### Values of elastic constant C44 and formation energy in crystals of two elements

The table lists the elastic constant C44 and formation energy of 16 crystals of two elements. All values come from calculations with PBE+D3(BJ) in CP2K 2026.2.

```
crystal            C44 (GPa)  formation energy (eV/atom)
BaO (rock salt)        39.34                      -2.609
InSn (NiAs type)       15.06                       0.075
CdSe (rock salt)       25.95                      -0.509
Li3Ag (P6_3/mmc)       15.08                      -0.148
Sn2P (I4_1/amd)        19.82                       0.019
Ba3Si (P6_3/mcm)        3.35                      -0.046
ZnO (wurtzite)         33.47                      -1.429
In2Te5 (I4/m)          13.55                      -0.287
GaN (zinc blende)     145.07                      -0.587
BaSi2 (P6/mmm)         48.96                      -0.329
SrAu2 (P6/mmm)         24.41                      -0.655
Al3Sb (I4/mmm)          5.50                       0.222
AuSn (NiAs type)       29.70                      -0.144
Ag2Hg (P6/mmm)          4.35                       0.089
SnP (rock salt)        30.96                      -0.070
GaP (zinc blende)      67.26                      -0.451
```

The elastic constant C44 and the formation energy mostly run in opposite directions: a higher elastic constant C44 usually comes with a lower formation energy. BaSi2 runs against this trend. Its elastic constant C44 is higher than that of SrAu2 (48.96 GPa against 24.41 GPa), yet its formation energy is higher (-0.329 eV/atom against -0.655 eV/atom). The tendency fails for Sn2P and In2Te5 too. Here Sn2P has the higher elastic constant C44, 19.82 GPa against 13.55 GPa, but its formation energy (0.019 eV/atom) is higher than that of In2Te5 (-0.287 eV/atom). The table places GaN at the top in elastic constant C44 with 145.07 GPa and Ba3Si at the bottom with 3.35 GPa.